We calculated work function, surface energy and density of states near the Fermi level for 18 films that contain copper. The method was r2SCAN. The program was VASP 6.6.1. The results are listed below.

```
crystal	crystal structure	film	work function (eV)	surface energy (J/m²)	DOS within 0.2 eV of the Fermi level (states/eV per atom)
V3Cu2(001)	I4/mmm	20.6 Å	4.558	2.2	0.825
NiCu2(010)	Immm	3.5 Å	4.861	2.0	0.932
CuPt(100)	C2/m	6.6 Å	4.637	2.0	0.817
Cu3Pt(311)	Cu3Au type	5.5 Å	4.717	1.9	0.349
Zr2Cu(110)	I4/mmm	6.8 Å	3.869	1.8	1.250
NiCu6(100)	C2/m	4.1 Å	4.702	1.8	0.440
Cu5Pt(100)	C2/m	20.9 Å	4.512	1.7	0.321
AlCu(100)	C2/m	3.8 Å	4.376	1.4	0.490
Cu3Ge(10-11)	P6_3/mmc	12.2 Å	4.500	1.3	0.295
Th2Cu(101)	I4/mcm	6.7 Å	3.181	1.3	1.299
CuAg(001)	P2_1/m	17.9 Å	4.315	1.2	0.267
SrCu2As2(100)	I4/mmm	6.2 Å	3.836	0.9	0.367
NiCuSb2(11-20)	P-3m1	8.1 Å	4.596	0.8	0.397
ScCu2IN2(11-20)	P-6m2	4.8 Å	4.792	0.6	0.783
CuAgSn(001)	I4/mmm	12.6 Å	4.373	0.5	0.308
Cu2GeSe3(010)	Imm2	5.8 Å	4.892	0.3	0.160
Cu2GeTe3(010)	Imm2	18.8 Å	4.696	0.3	0.157
Cu2SnTe3(010)	Imm2	12.9 Å	4.555	0.3	0.063
```

The surface energies mostly follow the densities of states near the Fermi level. A crystal with a higher density of states near the Fermi level usually has a higher surface energy. Compare ScCu2IN2(11-20) with Cu5Pt(100). The density of states near the Fermi level of ScCu2IN2(11-20), 0.783 states/eV per atom, is higher than the 0.321 states/eV per atom of Cu5Pt(100). The surface energy of ScCu2IN2(11-20), 0.6 J/m², is lower than the 1.7 J/m² of Cu5Pt(100). This goes against the tendency. The 3 crystals that contain platinum have a mean surface energy of 1.9 J/m². The others have a mean of 1.1 J/m².